### Calculated density, density of states near the Fermi level, volume per atom and formation energy for crystals of space group Amm2

This table covers 7 crystals of space group Amm2. Its columns give the density, density of states near the Fermi level, volume per atom and formation energy. The numbers come from r2SCAN calculations run in GPAW 26.7.0.

| crystal | density (g/cm³) | DOS within 0.2 eV of the Fermi level (states/eV per atom) | volume per atom (Å³) | formation energy (eV/atom) |
|---|---|---|---|---|
| Zr3CoPd2Ge3 | 8.50 | 0.665 | 16.56 | −0.81 |
| Ta3CoPd2Ge3 | 12.55 | 0.671 | 15.18 | −0.32 |
| La2Mg3Cd5 | 5.86 | 0.606 | 25.86 | −0.22 |
| In3Cu2Sn | 7.88 | 0.357 | 20.74 | 0.08 |
| Si7C | 2.47 | 0.055 | 17.51 | 0.21 |
| GeSn | 6.88 | 0.360 | 23.09 | 0.28 |
| Si3Ge2PbC2 | 5.56 | 0.223 | 17.19 | 0.51 |

- Now compare the density of states near the Fermi level with the density. Crystals with a higher density of states near the Fermi level mostly have a higher density as well. This is a tendency, not a strict rule.
- Not every crystal follows this trend. Compare La2Mg3Cd5 with In3Cu2Sn. La2Mg3Cd5 has the higher density of states near the Fermi level of the two, 0.606 states/eV per atom against 0.357 states/eV per atom. Yet its density is lower, 5.86 g/cm³ against 7.88 g/cm³.
- A similar density of states near the Fermi level does not mean a similar density. Zr3CoPd2Ge3 has 0.665 states/eV per atom and Ta3CoPd2Ge3 has 0.671 states/eV per atom. Yet their density values are 8.50 g/cm³ and 12.55 g/cm³.